### The distance to the site's neighbours, change in volume per atom, substitution energy and density of states near the Fermi level of gallium-doped crystals

Below are calculated values for 9 gallium-doped crystals. The table gives the distance to the site's neighbours, change in volume per atom, substitution energy and density of states near the Fermi level, computed with r2SCAN in the unnamed plane-wave code.

| crystal | crystal structure | defect | mean distance to neighbours (Å) | change in volume (%) | substitution energy (eV) | DOS within 0.4 eV of the Fermi level (states/eV per atom) |
|---|---|---|---|---|---|---|
| ZrB2 | P6/mmm | Ga-doped, cell of 24 atoms | 2.011 | 4.383 | 2.673 | 0.11 |
| FeSi | CsCl type | Ga-doped, cell of 32 atoms | 2.409 | 0.548 | 0.496 | 0.16 |
| TaSiC2 | P3m1 | Ga-doped, cell of 48 atoms | 2.050 | 0.718 | 1.397 | 0.21 |
| Ru2B3 | P6_3/mmc | Ga-doped, cell of 40 atoms | 2.333 | 2.694 | 2.075 | 0.22 |
| Pd2Si | P-62m | Ga-doped, cell of 27 atoms | 2.644 | 0.591 | -0.021 | 0.24 |
| ZrTi3Si8 | Amm2 | Ga-doped, cell of 36 atoms | 2.640 | 0.356 | -0.065 | 0.25 |
| TiPt3Si4 | Pm | Ga-doped, cell of 32 atoms | 2.664 | 0.521 | -0.081 | 0.43 |
| Hf5Si3 | P6_3/mcm | Ga-doped, cell of 32 atoms | 2.903 | 0.465 | 0.609 | 0.44 |
| Ti4Co7Ge6 | Im-3m | Ga-doped, cell of 34 atoms | 2.413 | -0.021 | 0.067 | 0.67 |

The density of states near the Fermi level and the change in volume per atom tend to move in opposite directions. A higher density of states near the Fermi level usually comes with a smaller change in volume per atom. Ga-doped Ru2B3 and Ga-doped FeSi go against this. Ga-doped Ru2B3 has a higher density of states near the Fermi level (0.22 states/eV per atom against 0.16 states/eV per atom), yet its change in volume per atom is larger (2.694 % against 0.548 %). The mean density of states near the Fermi level is 0.45 states/eV per atom for the 3 crystals that contain titanium, and 0.23 states/eV per atom for the others. The density of states near the Fermi level ranges from 0.11 states/eV per atom for Ga-doped ZrB2 to 0.67 states/eV per atom for Ga-doped Ti4Co7Ge6. Each defect is neutral. Its energy is given for atoms exchanged with the pure elements.